For 9 films with (11-20) faces, the work function, density of states near the Fermi level and surface energy were calculated with PBEsol using GPAW, and the results are collected in the table.

```
crystal,crystal structure,film,work function (eV),DOS within 0.2 eV of the Fermi level (states/eV per atom),surface energy (J/m²)
PdPtTe2(11-20),P-3m1,8.4 Å,4.7,0.464,0.576
ZrNbN2(11-20),P-6m2,6.1 Å,3.8,0.537,2.660
MgZrSb2(11-20),R-3m,6.0 Å,4.5,0.798,1.018
Zr2CS(11-20),P6_3/mmc,6.8 Å,3.4,0.546,2.484
TaNbC2(11-20),P-6m2,6.0 Å,3.8,0.446,2.760
NbMoN2(11-20),P-6m2,4.4 Å,4.1,0.696,2.187
CoCuSbAs(11-20),P3m1,5.7 Å,4.7,0.772,1.161
TiMoC(11-20),P3m1,7.5 Å,3.6,0.766,3.284
HfTaCN(11-20),R3m,7.9 Å,3.6,0.417,3.300
```

A larger work function tended to go with a lower surface energy in this set. Against this tendency, TaNbC2(11-20) had a larger work function than Zr2CS(11-20) (3.8 eV against 3.4 eV) but a surface energy that was higher (2.760 J/m² against 2.484 J/m²).